Listed are 10 films with (001) faces together with their band gap and ionisation energy. The numbers come from calculations with HSE06@PBE, run in GPAW. Structures were relaxed with PBEsol first, and the properties were then calculated on those fixed structures with a different method.

```
crystal         crystal structure                    film  band gap (eV)  ionisation energy (eV)
Si(001)                   diamond        16.3 Å, H-capped          1.516                   5.187
ZnF2(001)                       –  8 Å, Zn at the surface          5.987                   9.544
ZrGeO4(001)                I4_1/a                  10.5 Å          5.761                   8.843
BaLa2HfO6(001)                  –  9 Å, La at the surface          4.201                   5.074
AgAsO2(001)                    C2                   6.3 Å          3.532                   6.060
MgWO4(001)                   P2/c                   9.9 Å          5.040                   8.394
SiO2(001)                P4_12_12                   7.0 Å          5.496                   9.469
RbF(001)                rock salt                   8.4 Å          6.793                   7.477
BaZrS3(001)                  Pnma                   3.5 Å          1.902                   5.307
ZnO(001)                rock salt                  10.7 Å          2.531                   6.498
```

- At 9.544 eV, ZnF2(001) tops the table in ionisation energy, while BaLa2HfO6(001) sits at the bottom with 5.074 eV.
- Looking down the table, you will see that a larger band gap mostly comes with a higher ionisation energy, although not in every case.
- There are exceptions, SiO2(001) among them. Its ionisation energy (9.469 eV) is higher than that of RbF(001) (7.477 eV), while its band gap (5.496 eV) is smaller than that of RbF(001) (6.793 eV).